# Electron affinity, ionisation energy and minimum direct gap of films that contain sulfur, calculated values

The table below gives the electron affinity, ionisation energy and minimum direct gap of 6 films that contain sulfur, as calculated with HSE06@PBE in GPAW 26.7.0. The crystal structures had previously been relaxed with PBEsol, and these calculations were made on the relaxed structures.

| crystal | crystal structure | film | electron affinity (eV) | ionisation energy (eV) | minimum direct gap (eV) |
|---|---|---|---|---|---|
| ZnCdSeS(11-20) | P3m1 | 8.0 Å | 3.697 | 6.489 | 2.792 |
| PbS(001) | rock salt | 5.9 Å | 2.589 | 4.702 | 2.113 |
| SnSeS(110) | Imma | 10.6 Å | 5.048 | 6.360 | 1.312 |
| In2SeS(100) | Pmn2_1 | 8.1 Å | 4.251 | 5.792 | 1.802 |
| KBiS2(11-20) | R-3m | 12.3 Å | 2.422 | 4.928 | 2.505 |
| BaZrS3(100) | Pnma | 10.6 Å | 4.314 | 6.419 | 2.105 |

A tendency is apparent: the electron affinity is mostly smaller in those crystals where the minimum direct gap is larger. An exception is found in ZnCdSeS(11-20) and PbS(001). The minimum direct gap of ZnCdSeS(11-20) is larger (2.792 eV against 2.113 eV), but its electron affinity, at 3.697 eV, is larger than that of PbS(001), at 2.589 eV. Although the minimum direct gap of PbS(001) (2.113 eV) is close to that of BaZrS3(100) (2.105 eV), their electron affinities differ markedly: 2.589 eV against 4.314 eV.